The table below lists distance to the site's neighbours, substitution energy, change in volume per atom and maximum gap near the Fermi level for 13 point defects in crystals that contain nitrogen, all calculated with r2SCAN in VASP.

```
crystal   crystal structure                      defect  mean distance to neighbours (Å)  substitution energy (eV)  change in volume (%)  max. gap near the Fermi level (eV)
InN                wurtzite  Mg-doped, cell of 36 atoms                           2.1032                    −0.062                 −0.95                               0.264
Y3Sc4N7                 R3m  Zr-doped, cell of 42 atoms                           2.2754                    −0.691                 −1.10                               0.389
ScAlInN3              P-3m1   C-doped, cell of 48 atoms                           2.2891                     3.163                  0.42                               0.630
Y3InN4                 R-3m  Sn-doped, cell of 32 atoms                           2.3395                     5.251                 −1.06                               0.811
Sc3AlN4              I4/mmm  In-doped, cell of 32 atoms                           2.3170                     2.463                  2.27                               0.884
ScInN2                 P2/m   O-doped, cell of 24 atoms                           2.3483                    −1.914                  0.40                               1.655
Al6P5N                 P31m   C-doped, cell of 36 atoms                           1.9874                     2.248                 −3.05                               1.902
MgSiN2               Pna2_1   V-doped, cell of 32 atoms                           1.8706                     1.616                  1.79                               2.121
SiGe5N8                  Pm   O-doped, cell of 28 atoms                           1.9238                    −0.149                  1.76                               2.200
Si3N4                  P31c  Se-doped, cell of 28 atoms                           1.9589                     8.368                  3.36                               2.793
GaAl3N4                P3m1  Ge-doped, cell of 32 atoms                           1.9883                     3.193                  1.12                               3.417
Si2GeN4              P2_1/m   O-doped, cell of 28 atoms                           1.8140                     1.077                  1.40                               3.654
BN              zinc blende  In-doped, cell of 54 atoms                           1.9100                    10.328                  5.31                               4.496
```

As a rule, crystals with a larger distance to the site's neighbours here have a smaller maximum gap near the Fermi level, though not every pair follows it. The tendency does not hold for O-doped ScInN2 compared with Mg-doped InN. Although the distance to the site's neighbours of O-doped ScInN2 is larger, at 2.3483 Å against 2.1032 Å, its maximum gap near the Fermi level of 1.655 eV is larger than the 0.264 eV of Mg-doped InN. Compare O-doped SiGe5N8 and In-doped BN: almost equal in distance to the site's neighbours (1.9238 Å against 1.9100 Å), but well apart in maximum gap near the Fermi level (2.200 eV against 4.496 eV). The defects are neutral, and their energies are for atoms exchanged with the pure elements.